**Calculated surface energy and work function for films with (11-20) faces that contain carbon**

Calculations with PBEsol in VASP 6.6.1 were carried out for 13 films with (11-20) faces that contain carbon, and the resulting surface energy and work function are collected in the table.

```
crystal           crystal structure   film  surface energy (J/m²)  work function (eV)
TiTaC2(11-20)                  R-3m  9.3 Å                  3.889               4.072
Ta2C(11-20)               CdI2 type  7.7 Å                  3.785               3.682
NbWC(11-20)                    P3m1  7.7 Å                  3.635               3.896
ZrTaC2(11-20)                  R-3m  6.4 Å                  3.550               3.747
ZrNbC2(11-20)                  R-3m  8.0 Å                  3.367               3.553
ZrHfCN(11-20)                   R3m  8.1 Å                  3.330               3.229
Nb2C(11-20)               CdI2 type  7.8 Å                  3.260               3.445
Zr2Hf2CN3(11-20)                R3m  8.1 Å                  3.155               3.102
SiC(11-20)                      R3m  4.6 Å                  2.800               5.086
ScBC(11-20)                P6_3/mmc  4.4 Å                  2.493               3.417
NbSi3C4(11-20)                 P3m1  7.8 Å                  2.321               4.255
NbSi2C3(11-20)                 P3m1  7.9 Å                  2.174               4.228
Ba2Ag2CS(11-20)               P-6m2  4.3 Å                  0.465               2.600
```

In terms of surface energy, TiTaC2(11-20) comes out on top with 3.889 J/m², and Ba2Ag2CS(11-20) at the bottom with 0.465 J/m². No consistent tendency linking surface energy to work function can be made out from these data. Averaged over the 3 crystals that contain tantalum, the surface energy comes to 3.741 J/m², while the other crystals give a mean of 2.700 J/m².